Calculated Young's modulus and maximum zone-centre phonon frequency without LO shift for crystals with the rock-salt structure

Below you will find 8 crystals with the rock-salt structure with their Young's modulus and maximum zone-centre phonon frequency without LO shift, all of them computed with PBEsol in Quantum ESPRESSO.

| crystal | Young's modulus (GPa) | max. phonon at Γ, no LO shift (cm⁻¹) |
|---|---|---|
| TaC | 562.53 | 564.70 |
| ScP | 166.86 | 321.45 |
| LaP | 116.20 | 168.62 |
| GaP | 87.46 | 165.14 |
| LaAs | 106.06 | 129.73 |
| LaSb | 79.43 | 125.58 |
| InSe | 42.43 | 99.45 |
| SnS | 85.94 | 42.01 |

As a rule, a higher Young's modulus goes with a higher maximum zone-centre phonon frequency without LO shift in this table, with some exceptions. Compare LaAs and GaP: the Young's modulus is higher for LaAs (106.06 GPa, against 87.46 GPa), but the maximum zone-centre phonon frequency without LO shift is lower (129.73 cm⁻¹, against 165.14 cm⁻¹).

In the series LaP 168.62 cm⁻¹, LaAs 129.73 cm⁻¹, LaSb 125.58 cm⁻¹, only one element changes, moving down a group of the periodic table, and the maximum zone-centre phonon frequency without LO shift falls at every step. The maximum zone-centre phonon frequency without LO shift ranges from 42.01 cm⁻¹ for SnS to 564.70 cm⁻¹ for TaC.